Results for films that contain silicon: density of states near the Fermi level and surface energy

For this table we calculated the density of states near the Fermi level and surface energy of 14 films that contain silicon, using PBE as implemented in CP2K.

| crystal | crystal structure | film | DOS within 0.2 eV of the Fermi level (states/eV per atom) | surface energy (J/m²) |
|---|---|---|---|---|
| Si2Ge3Pb(100) | I-4m2 | 6.2 Å | 0.25 | 0.722 |
| LaSiGe(100) | I-4m2 | 4.3 Å | 0.26 | 0.901 |
| RhSi(010) | P2_1/c | 6.9 Å | 0.32 | 1.749 |
| LuSi2(11-20) | P6/mmm | 6.1 Å | 0.36 | 0.638 |
| WSiGe(001) | C2/m | 18.3 Å | 0.37 | 1.193 |
| ZrNiSi2(100) | Pmn2_1 | 9.6 Å | 0.43 | 1.353 |
| Co2NiSi6(10-10) | P-3m1 | 9.8 Å | 0.44 | 1.855 |
| CoNi2PtSi4(100) | P2_1/m | 7.7 Å | 0.47 | 1.655 |
| PdPtSiGe(010) | Pmc2_1 | 6.2 Å | 0.54 | 1.682 |
| ZrNbSi2(11-20) | R-3m | 7.4 Å | 0.66 | 1.853 |
| HfTiSi4(001) | P2/c | 6.1 Å | 0.67 | 1.824 |
| HfTiSi2(110) | Pmc2_1 | 9.0 Å | 0.73 | 2.119 |
| TiSi(010) | Pnma | 3.6 Å | 0.84 | 1.967 |
| Nb3WSi8(010) | Immm | 4.1 Å | 0.94 | 2.018 |

Crystals with a higher surface energy tend to have a higher density of states near the Fermi level as well, though not in every case. One exception is RhSi(010). Its surface energy is higher than that of ZrNiSi2(100) (1.749 J/m² against 1.353 J/m²), yet its density of states near the Fermi level is lower (0.32 states/eV per atom against 0.43 states/eV per atom).